Below are volume per atom and density of 17 crystals with the rock-salt structure, all computed with MACE-MPA-0 using MACE.

| crystal | volume per atom (Å³) | density (g/cm³) |
|---|---|---|
| LiF | 8.6 | 2.500 |
| WC | 10.2 | 15.923 |
| BeSe | 14.4 | 5.089 |
| CuSe | 17.1 | 6.914 |
| ZrS | 17.9 | 5.703 |
| NiBi | 20.4 | 10.868 |
| ZrSe | 20.6 | 6.864 |
| BaO | 21.8 | 5.828 |
| InS | 22.6 | 5.402 |
| YbS | 22.6 | 7.531 |
| GeSe | 22.7 | 5.547 |
| CaSe | 26.7 | 3.708 |
| CaSi | 28.5 | 1.988 |
| TmSb | 28.9 | 8.339 |
| AgI | 29.3 | 6.658 |
| TbTe | 29.5 | 8.072 |
| SrTe | 37.9 | 4.718 |

Sorting by the volume per atom gives no clear trend in the density. Density is mean atomic mass over volume per atom. For masses in u and volumes in Å³, the factor 1.6605 converts the result to g/cm³.